Density and volume per atom of crystals of three elements

What follows is a table of 11 crystals of three elements. The density and volume per atom given for each were calculated in VASP with rev-vdW-DF2.

```json
[
  {"crystal": "HgCdTe2 (P3m1)", "density (g/cm³)": 6.612, "volume per atom (Å³)": 35.68},
  {"crystal": "Cd3HgTe4 (Cm)", "density (g/cm³)": 6.128, "volume per atom (Å³)": 35.50},
  {"crystal": "Pb2Bi2Te5 (R3m)", "density (g/cm³)": 7.642, "volume per atom (Å³)": 35.50},
  {"crystal": "Sb4Te3Se3 (Cm)", "density (g/cm³)": 6.136, "volume per atom (Å³)": 29.95},
  {"crystal": "Rb2PtCl6 (Fm-3m)", "density (g/cm³)": 4.024, "volume per atom (Å³)": 26.53},
  {"crystal": "HfWS4 (P-6m2)", "density (g/cm³)": 6.880, "volume per atom (Å³)": 19.73},
  {"crystal": "WSO (P-6m2)", "density (g/cm³)": 8.777, "volume per atom (Å³)": 14.62},
  {"crystal": "TiGeO3 (R-3)", "density (g/cm³)": 3.970, "volume per atom (Å³)": 14.10},
  {"crystal": "BiFeO3 (P4mm)", "density (g/cm³)": 7.774, "volume per atom (Å³)": 13.36},
  {"crystal": "Ge2Sn3C9 (R3m)", "density (g/cm³)": 6.031, "volume per atom (Å³)": 11.99},
  {"crystal": "Zn3H4O5 (P-3m1)", "density (g/cm³)": 4.520, "volume per atom (Å³)": 8.58}
]
```

The density and the volume per atom do not appear to be related in any clear way for these crystals. The density of a crystal is its mean atomic mass divided by its volume per atom. With the mass in u and the volume in Å³, multiplying this quotient by 1.6605 gives the density in g/cm³. The highest density in the table belongs to WSO (8.777 g/cm³), the lowest to TiGeO3 (3.970 g/cm³). Compare Rb2PtCl6 and TiGeO3, whose density values, 4.024 g/cm³ and 3.970 g/cm³, nearly coincide. The volume per atom is 26.53 Å³ for Rb2PtCl6 and 14.10 Å³ for TiGeO3, a clear difference.